The volume per atom and density listed here for 15 crystals of space group P-43m are calculated values. We obtained them with PET-OMat-S+D3(BJ) in UPET. The mean atomic mass in the table is not a result of the calculations. It follows directly from the formula.

```
crystal   mean atomic mass (u)  volume per atom (Å³)  density (g/cm³)
SnI4                       125                45.020            4.620
SiBr4                       70                35.520            3.251
Ga3InSb4                   101                30.294            5.557
In4SbAs3                   101                30.185            5.541
Hg4TeS3                    128                28.153            7.566
Al4Sb3P                     63                26.641            3.928
Ga3InAs4                    78                24.342            5.318
ZnCd3S4                     66                23.632            4.663
Ga3AlAs4                    67                22.909            4.855
Zn4Se3S                     66                21.840            5.042
Ga3InP4                     56                21.466            4.331
GaIn3N4                     59                14.595            6.687
B4SbP3                      32                12.847            4.167
Ga3InN4                     48                12.499            6.311
Hf3SnO8                     65                11.054            9.792
```

The largest volume per atom here is that of SnI4, 45.020 Å³, and the smallest is that of Hf3SnO8, 11.054 Å³. As a rule, the mean atomic mass is higher where the volume per atom is larger. This is a tendency, not a strict law. SiBr4 and Hg4TeS3 go against this tendency. SiBr4 has the larger volume per atom of the two (35.520 Å³ against 28.153 Å³), yet its mean atomic mass (70 u) is lower than that of Hg4TeS3 (128 u). The same happens for Al4Sb3P and Ga3AlAs4. Although Al4Sb3P has a larger volume per atom (26.641 Å³, against 22.909 Å³ for Ga3AlAs4), its mean atomic mass is lower, at 63 u compared with 67 u.